Calculated lattice parameter c, isotopically pure lattice thermal conductivity at 300 K and lattice parameter b of crystals of space group Pnnm

The calculations used PET-OMAD-S as implemented in UPET 0.3.1. They were carried out for 7 crystals of space group Pnnm. The table gives the resulting lattice parameter c, isotopically pure lattice thermal conductivity at 300 K and lattice parameter b.

| crystal | c (Å) | lattice thermal conductivity at 300 K, single isotopes (W/(m K)) | b (Å) |
|---|---|---|---|
| OsSb2 | 3.20 | 19 | 6.683 |
| OsAs2 | 3.01 | 24 | 6.195 |
| FeAs2 | 2.85 | 33 | 5.918 |
| OsP2 | 2.92 | 36 | 5.887 |
| RuP2 | 2.86 | 41 | 5.868 |
| FeP2 | 2.69 | 69 | 5.581 |
| FeS2 | 3.35 | 69 | 5.335 |

The table shows a tendency. A higher isotopically pure lattice thermal conductivity at 300 K usually comes with a smaller lattice parameter b. Split the table into the 3 crystals that contain iron and the others. The mean isotopically pure lattice thermal conductivity at 300 K is 57 W/(m K) in the first group. It is 30 W/(m K) in the second. The series OsP2 36 W/(m K), OsAs2 24 W/(m K), OsSb2 19 W/(m K) differs in one element only. That element moves down its group, and the isotopically pure lattice thermal conductivity at 300 K drops with each step.